The following table gives 9 crystals that contain carbon together with their effective electron mass, effective hole mass and band gap, as obtained from r2SCAN+rVV10 calculations run in VASP 6.6.1. The structures themselves come from an earlier relaxation with r2SCAN, not from the method used for the properties. Unlike the other columns, the mean atomic mass needs no calculation of this kind, since it is fixed by the formula.

```
crystal          electron mass (mₑ)  hole mass (mₑ)  band gap (eV)  mean atomic mass (u)
KMnCO3F (P-6m2)                 0.5            2.13           2.84                    25
Si5SnC6 (R3)                    0.4            0.63           2.70                    28
Al2CO (I-42d)                   0.4            1.30           2.27                    20
Al4SeC2S (I-4)                  0.3            0.46           1.83                    30
Al2CO (P-4m2)                   0.3            0.70           1.37                    20
Al2CO (R-3m)                    0.3            0.62           1.19                    20
SnC (P6_3mc)                    0.1            0.23           1.02                    65
ZrSi3C4 (P3m1)                  1.2            2.07           0.90                    28
ZrC (P6_3mc)                    0.4            1.13           0.83                    52
```

The effective hole mass ranges from 0.23 mₑ for SnC up to 2.13 mₑ for KMnCO3F. A larger effective hole mass and a larger effective electron mass tend to go together in these crystals, even if not every crystal fits the pattern. Not every pair follows this pattern. Compare KMnCO3F and ZrSi3C4: KMnCO3F has the larger effective hole mass, 2.13 mₑ to 2.07 mₑ, and still its effective electron mass, 0.5 mₑ, is smaller than the 1.2 mₑ of ZrSi3C4.